Computed values of density of states near the Fermi level and maximum shift of a host atom for point defects in crystals that contain silicon

Calculated values of the density of states near the Fermi level and maximum shift of a host atom are given below for 9 point defects in crystals that contain silicon. They were obtained with PBE, using the unnamed plane-wave code.

| crystal | crystal structure | defect | DOS within 0.4 eV of the Fermi level (states/eV per atom) | max. shift of a host atom (Å) |
|---|---|---|---|---|
| HfCoNiSi2 | I-4m2 | Si-on-Ni antisite, cell of 25 atoms | 0.564 | 0.11 |
| PdPtSi | P-62m | Pd vacancy, cell of 26 atoms | 0.217 | 0.12 |
| TiMo2Si6 | C222 | Mo vacancy, cell of 35 atoms | 0.371 | 0.15 |
| W2Si3Ge | Amm2 | W vacancy (next to 2 Ge and 8 Si), cell of 35 atoms | 0.150 | 0.17 |
| Pt3IrSi4 | Pm | Si vacancy (site 4 of 4), cell of 31 atoms | 0.249 | 0.17 |
| Pt8Si5Ge3 | Pm | Si vacancy (site 1 of 4), cell of 31 atoms | 0.266 | 0.19 |
| TaSi3Ge2C2 | Pm | C vacancy (3-fold site), cell of 31 atoms | 0.248 | 0.19 |
| V2Mo8Si3Ge3 | C2 | Mo vacancy (9-fold site), cell of 31 atoms | 0.686 | 0.25 |
| Si10SnC | Cm | Si vacancy (site 7 of 10), cell of 23 atoms | 0.195 | 1.45 |

Within this set of crystals, the density of states near the Fermi level shows no evident dependence on the maximum shift of a host atom. The largest maximum shift of a host atom in the table is found for the Si vacancy in Si10SnC (1.45 Å), and the smallest maximum shift of a host atom for the Si-on-Ni antisite in HfCoNiSi2 (0.11 Å).